# Maximum gap near the Fermi level, defect formation energy and maximum shift of a host atom for a set of lithium interstitials

The values in the table below are the maximum gap near the Fermi level, defect formation energy and maximum shift of a host atom of 9 lithium interstitials, calculated with r2SCAN using GPAW.

| crystal | crystal structure | defect | max. gap near the Fermi level (eV) | defect formation energy (eV) | max. shift of a host atom (Å) |
|---|---|---|---|---|---|
| SiGe3 | P3m1 | Li interstitial, cell of 37 atoms | 0.24 | 0.3 | 0.06 |
| SiGe | P6_3mc | Li interstitial, cell of 33 atoms | 0.50 | 0.4 | 0.06 |
| AlAs | zinc blende | Li interstitial, cell of 55 atoms | 1.78 | 0.5 | 0.06 |
| Al2AsP | R3m | Li interstitial, cell of 29 atoms | 1.71 | 0.5 | 0.06 |
| LiC | Immm | Li interstitial, cell of 33 atoms | 3.59 | 0.6 | 0.19 |
| Al5InAs6 | Cm | Li interstitial, cell of 25 atoms | 1.76 | 0.7 | 0.10 |
| LiHS | Pmc2_1 | Li interstitial, cell of 25 atoms | 2.54 | 0.8 | 0.75 |
| B | R-3m | Li interstitial, cell of 49 atoms | 1.35 | 0.9 | 0.07 |
| LiMgAs | half-Heusler | Li interstitial, cell of 25 atoms | 1.56 | 1.0 | 0.10 |

The defect formation energy ranges from 0.3 eV for the Li interstitial in SiGe3 up to 1.0 eV for the Li interstitial in LiMgAs. The maximum shift of a host atom and the defect formation energy broadly go together here, so that a larger maximum shift of a host atom usually comes with a higher defect formation energy. An example that does not follow the pattern is the Li interstitial in LiC, whose maximum shift of a host atom of 0.19 Å exceeds the 0.07 Å of the Li interstitial in B, while the defect formation energy of the Li interstitial in LiC (0.6 eV) is lower than that of the Li interstitial in B (0.9 eV). Among the crystals that contain lithium, of which there are 3, the mean defect formation energy comes to 0.8 eV. The other crystals have a mean of 0.6 eV.